The table below lists the band gaps of 17 crystals of space group I-42d, calculated with mBJ in VASP 6.6.1. Before these calculations, all structures had been relaxed with r2SCAN. The mean atomic mass is not a result of the calculations but follows directly from the formula.

| crystal | mean atomic mass (u) | band gap (eV) |
|---|---|---|
| SiO2 | 20.03 | 9.183 |
| LiAlS2 | 24.51 | 4.932 |
| Zn2SiO4 | 31.83 | 4.857 |
| LiAlSe2 | 47.97 | 4.141 |
| MgZnO2 | 30.42 | 3.854 |
| InAlN2 | 42.45 | 2.395 |
| GaAlAs2 | 61.64 | 2.168 |
| CdSiP2 | 50.61 | 2.087 |
| SnSe2 | 92.22 | 2.066 |
| CdGeN2 | 53.26 | 2.043 |
| ZnGeP2 | 49.99 | 1.905 |
| AlInAs2 | 72.91 | 1.651 |
| GaAgTe2 | 108.20 | 1.165 |
| AgInTe2 | 119.47 | 0.928 |
| CdSnAs2 | 95.24 | 0.315 |
| TlCuSe2 | 106.47 | 0.000 |
| CdPbAs2 | 117.36 | 0.000 |

Across the table, band gap and mean atomic mass tend to move in opposite directions: where the band gap is larger, the mean atomic mass is mostly lower. For GaAlAs2 and ZnGeP2, the tendency is reversed. Although GaAlAs2 has the larger band gap (2.168 eV against 1.905 eV), its mean atomic mass of 61.64 u is higher than that of ZnGeP2, 49.99 u.

Likewise, the pair of AgInTe2 and TlCuSe2 does not follow the pattern, since AgInTe2 has the larger band gap (0.928 eV against 0.000 eV) while its mean atomic mass (119.47 u) is higher than that of TlCuSe2 (106.47 u). Split by whether they contain oxygen, the crystals give mean values of band gap of 5.965 eV for the 3 that do and 1.843 eV for those that do not. For CdSiP2 and SnSe2, the band gap is nearly identical (2.087 eV, 2.066 eV), while the mean atomic mass is 50.61 u and 92.22 u respectively.